Calculated surface energy and mean nearest-neighbour distance of films that contain vanadium

Each of the 15 films that contain vanadium in the table has its surface energy and mean nearest-neighbour distance from a calculation with PET-MAD-S 1.6, run in UPET.

| crystal | crystal structure | film | surface energy (J/m²) | mean nearest-neighbour distance (Å) |
|---|---|---|---|---|
| LuVO4(001) | I4_1/a | 5.5 Å | 0.80 | 1.79 |
| YVO4(100) | I4_1/amd | 3.6 Å | 0.74 | 1.80 |
| VRuO4(010) | Cmmm | 6.6 Å | 0.62 | 1.83 |
| Sc2VN3(10-10) | P-3m1 | 5.3 Å | 2.63 | 1.99 |
| TaVC2(11-20) | R-3m | 6.2 Å | 3.46 | 2.00 |
| VMoN2(11-20) | P-6m2 | 6.9 Å | 2.70 | 2.02 |
| VB(110) | rock salt | 6.1 Å | 3.99 | 2.09 |
| Ta3V2C5(001) | Immm | 23.0 Å | 3.66 | 2.14 |
| VSi2(11-20) | P6_222 | 5.3 Å | 2.39 | 2.44 |
| TiVSi4(110) | F222 | 4.0 Å | 2.00 | 2.44 |
| Ta2VSi6(001) | C222 | 13.0 Å | 2.37 | 2.51 |
| Ta2V(110) | I4/mmm | 4.5 Å | 2.64 | 2.52 |
| VMoGe4(100) | P2_1/m | 6.3 Å | 1.75 | 2.55 |
| Na4VSbAs4(010) | I222 | 14.0 Å | 0.37 | 2.62 |
| VPt2(001) | Immm | 8.4 Å | 2.16 | 2.68 |

The surface energy does not follow the mean nearest-neighbour distance in any clear way within this set.